## Calculated change in volume per atom, maximum atomic spin moment, substitution energy and distance to the site's neighbours for nitrogen-doped crystals

The change in volume per atom, maximum atomic spin moment, substitution energy and distance to the site's neighbours given below were computed for 11 nitrogen-doped crystals at the PBEsol level, with the unnamed plane-wave code used for all runs.

\begin{tabular}{lrrrrrr}
\hline
crystal & crystal structure & defect & change in volume (\%) & max. spin moment of an atom (μB) & substitution energy (eV) & mean distance to neighbours (Å) \\
\hline
MgZn6CdO8 & Cm & N-doped, cell of 32 atoms & 0.0 & 0.33 & 4.7 & 1.98 \\
SrTiO3 & I4/mcm & N-doped, cell of 40 atoms & 0.6 & 0.43 & 5.3 & 1.94 \\
ZnGa2S4 & I-4 & N-doped, cell of 35 atoms & -1.8 & 0.49 & 2.6 & 1.93 \\
Y2Ti2O7 & Fd-3m & N-doped, cell of 44 atoms & 0.5 & 0.50 & 5.3 & 1.95 \\
HfGeO4 & I4\_1/a & N-doped, cell of 24 atoms & 0.8 & 0.52 & 4.8 & 1.83 \\
MgO & rock salt & N-doped, cell of 32 atoms & 1.0 & 0.52 & 6.1 & 2.13 \\
TiO2 & Pbcn & N-doped, cell of 24 atoms & 1.0 & 0.54 & 5.0 & 2.00 \\
LiNbO3 & R-3 & N-doped, cell of 40 atoms & 0.4 & 0.55 & 5.4 & 2.14 \\
SrRuO3 & Imma & N-doped, cell of 30 atoms & 0.0 & 0.95 & 2.2 & 1.79 \\
Ni3O8 & R-3 & N-doped, cell of 33 atoms & -0.7 & 1.05 & 0.6 & 1.37 \\
MnB2 & P6/mmm & N-doped, cell of 24 atoms & 0.7 & 2.11 & 2.0 & 1.58 \\
\hline
\end{tabular}

Where a crystal has a larger distance to the site's neighbours than another, its substitution energy is in most cases higher as well. A counterexample is given by N-doped MgZn6CdO8 and N-doped SrTiO3. Although N-doped MgZn6CdO8 has the larger distance to the site's neighbours (1.98 Å against 1.94 Å), a lower substitution energy is obtained for it (4.7 eV against 5.3 eV). The lowest substitution energy is obtained for N-doped Ni3O8 (0.6 eV) and the highest substitution energy for N-doped MgO (6.1 eV).

Neutral defects are assumed throughout, and atoms added or removed are exchanged with the pure elements.